Table of crystals that contain niobium with Fermi velocity and density of states near the Fermi level

We calculate Fermi velocity and density of states near the Fermi level for 7 crystals that contain niobium with PBEsol, running FLEUR, and list the results below. We take structures that were relaxed beforehand with PBE, not with the method of these calculations. We take the mean atomic mass from the formula, not from the calculations.

```
crystal	mean Fermi velocity (×10⁵ m/s)	mean atomic mass (u)	DOS within 0.2 eV of the Fermi level (states/eV per atom)
NbVC (P3m1)	2.38	51.95	0.58
NbCrC2 (P-6m2)	3.00	42.23	0.58
NbP (NiAs type)	3.56	61.94	0.66
Ta3Nb (Cmmm)	4.47	158.94	1.44
NbVN2 (P4/mmm)	4.55	42.97	0.75
NbRu3 (Cu3Au type)	4.76	99.03	1.15
NbSi2 (I4/mmm)	6.75	49.69	0.31
```

The density of states near the Fermi level is highest for Ta3Nb (1.44 states/eV per atom) and lowest for NbSi2 (0.31 states/eV per atom). We see a general tendency for a higher mean atomic mass to go with a higher density of states near the Fermi level. Not every pair follows the pattern. For NbVC and NbVN2, the mean atomic masses are 51.95 u and 42.97 u, so NbVC has the higher mean atomic mass, yet the densities of states near the Fermi level are 0.58 states/eV per atom and 0.75 states/eV per atom, and the density of states near the Fermi level of NbVC is the lower one.